For 10 crystals of space group C2/m, the table reports the densities of states near the Fermi level. These are calculated values: FLEUR MaX-R8.1 was used with LDA throughout. The crystal structures had been relaxed with PBE before these calculations were made. The column with the mean atomic mass is derived from the formula of each crystal rather than calculated.

| crystal | mean atomic mass (u) | DOS within 0.2 eV of the Fermi level (states/eV per atom) |
|---|---|---|
| MnCo | 57 | 1.94 |
| MnCoNi6 | 58 | 1.52 |
| CoCu | 61 | 0.93 |
| Co2Rh | 74 | 1.56 |
| Ag2GePbS4 | 78 | 0.33 |
| TiGa6W | 81 | 0.29 |
| CuRu | 82 | 0.84 |
| Co2Ir | 103 | 1.52 |
| Cu2Pt | 107 | 0.46 |
| CuAu4 | 170 | 0.29 |

As a general tendency, the mean atomic mass is lower where the density of states near the Fermi level is higher. Not every pair follows the trend. Co2Ir, whose density of states near the Fermi level is higher than that of Ag2GePbS4 (1.52 states/eV per atom versus 0.33 states/eV per atom), has a mean atomic mass of 103 u, which is higher than the 78 u found for Ag2GePbS4. The mean density of states near the Fermi level is 1.49 states/eV per atom for the 5 crystals that contain cobalt and 0.44 states/eV per atom for all the others.